### Substitution energy and change in volume per atom of point defects in crystals that contain silicon

This data set lists the substitution energy and change in volume per atom of 9 point defects in crystals that contain silicon, all calculated with PBEsol in the unnamed code.

```
crystal      crystal structure                      defect  substitution energy (eV)  change in volume (%)
CaFe2Si4O12                 C2   N-doped, cell of 38 atoms                     3.997                −2.257
AlCo2Si2                 P-3m1  As-doped, cell of 45 atoms                     1.040                 0.563
TiSiGe                    F222  Sn-doped, cell of 36 atoms                     0.943                 1.931
BaSi2                     Pnma  Au-doped, cell of 48 atoms                     0.796                −0.234
Si3Ge4                    Imm2  In-doped, cell of 28 atoms                     0.777                 2.018
GaCuSiSe4                  I-4  Zn-doped, cell of 35 atoms                     0.612                −0.240
Cu2SiS3                     Cc  In-doped, cell of 36 atoms                     0.543                 2.310
NbSi3C4                   P3m1   P-doped, cell of 32 atoms                     0.469                 2.280
ZrSiC2                    P3m1  As-doped, cell of 48 atoms                     0.366                 2.729
```

The substitution energy ranges from 0.366 eV for As-doped ZrSiC2 to 3.997 eV for N-doped CaFe2Si4O12. There is a tendency, with some exceptions, for the substitution energy to be lower in crystals where the change in volume per atom is larger. Not every pair follows the trend. Sn-doped TiSiGe, whose change in volume per atom is larger than that of Zn-doped GaCuSiSe4 (1.931 % versus −0.240 %), has a substitution energy of 0.943 eV, which is higher than the 0.612 eV found for Zn-doped GaCuSiSe4.

The defects are neutral, and their energies are for atoms exchanged with the pure elements.